### Change in volume per atom and distance to the site's neighbours results for point defects in crystals that contain titanium

The following change in volume per atom and distance to the site's neighbours values were obtained from tblite calculations with GFN1-xTB. The set comprised 15 point defects in crystals that contain titanium.

```
crystal,crystal structure,defect,change in volume (%),mean distance to neighbours (Å)
Ti,hcp,2.08% Ga,-0.886,2.97
Ti4CN3,P4/mmm,"B-doped, cell of 32 atoms",1.149,2.14
Ti2N,I4_1/amd,"S-doped, cell of 30 atoms",3.815,2.34
Ti4C3N,Pm-3m,"Zr-doped, cell of 32 atoms",0.659,2.22
TiO2,rutile,"12.5% In, +1.2% biaxial strain in the (001) plane",2.531,2.15
HfTi4N5,R-3m,5% S,3.826,2.36
Ti2C,R-3m,"O-doped, cell of 36 atoms",-0.097,2.14
TiS,WC type,"Pb-doped, cell of 36 atoms",3.584,2.78
TiMoSe4,P-6m2,"As-doped, cell of 24 atoms",-3.110,2.64
Ti3CN2,P2_1/m,12.5% B,1.487,2.15
Ti5CN4,R-3m,6.67% Zr,-0.070,2.14
TiN,rock salt,"Rh-doped, cell of 32 atoms",-0.707,2.32
Ti5C2N3,I4/mmm,20% Hf,3.262,2.18
TiSi4C5,Cm,"Al-doped, cell of 30 atoms",1.003,2.07
Ti2CN,R-3m,6.25% Pb,1.175,2.26
```

The largest distance to the site's neighbours in the table belonged to Ti with 2.08% Ga, at 2.97 Å, and the smallest to Al-doped TiSi4C5, at 2.07 Å. The change in volume per atom did not follow the distance to the site's neighbours in any evident way. S-doped Ti2N (2.34 Å) and Rh-doped TiN (2.32 Å) were nearly equal in distance to the site's neighbours. The change in volume per atom, however, was 3.815 % for S-doped Ti2N and −0.707 % for Rh-doped TiN.